**Table: maximum zone-centre phonon frequency without LO shift and minimum optical phonon frequency for crystals of space group Fmm2**

For 17 crystals of space group Fmm2 we calculated the maximum zone-centre phonon frequency without LO shift and minimum optical phonon frequency with PET-OMat-S in UPET, and the results are in the table below.

| crystal | max. phonon at Γ, no LO shift (cm⁻¹) | min. optical phonon at Γ (cm⁻¹) |
|---|---|---|
| Fe2NiRuB2 | 509.3 | −115.46 |
| Cs4Ge3S3 | 351.9 | −112.70 |
| NiCuIr | 249.8 | −93.43 |
| Hf3Nb4 | 167.1 | −49.91 |
| Si2Ge3Pb2C | 767.3 | −44.00 |
| Cu2SnP2Cl2 | 432.7 | −25.29 |
| Zn2Pb2TeSe3 | 178.2 | 38.91 |
| Al3Cu2Pt | 369.6 | 53.04 |
| Al2Ga2Sb3As | 326.8 | 63.39 |
| W5Si9Sn | 407.1 | 81.76 |
| ZrTa3Si2 | 400.0 | 98.90 |
| Mo10Si3Ge3 | 411.8 | 104.16 |
| HfTa3Si2 | 398.4 | 104.51 |
| TiTa3Si2 | 422.8 | 106.26 |
| Co7Pt | 287.7 | 109.93 |
| W3Si5Ge | 415.0 | 122.01 |
| CoNi3B2 | 492.2 | 132.64 |

In terms of minimum optical phonon frequency, Fe2NiRuB2 sits at the low end with −115.46 cm⁻¹ and CoNi3B2 at the high end with 132.64 cm⁻¹. For these crystals, knowing the minimum optical phonon frequency tells you little about the maximum zone-centre phonon frequency without LO shift.

Looking at the 3 crystals that contain tantalum, their minimum optical phonon frequency averages 103.22 cm⁻¹. The other crystals average 18.93 cm⁻¹. Here is a series where one element moves down its group: TiTa3Si2 106.26 cm⁻¹, ZrTa3Si2 98.90 cm⁻¹, HfTa3Si2 104.51 cm⁻¹. The minimum optical phonon frequency goes up at some steps and down at others.

A negative value in the phonon table marks an imaginary frequency, which means the structure is not stable in this form.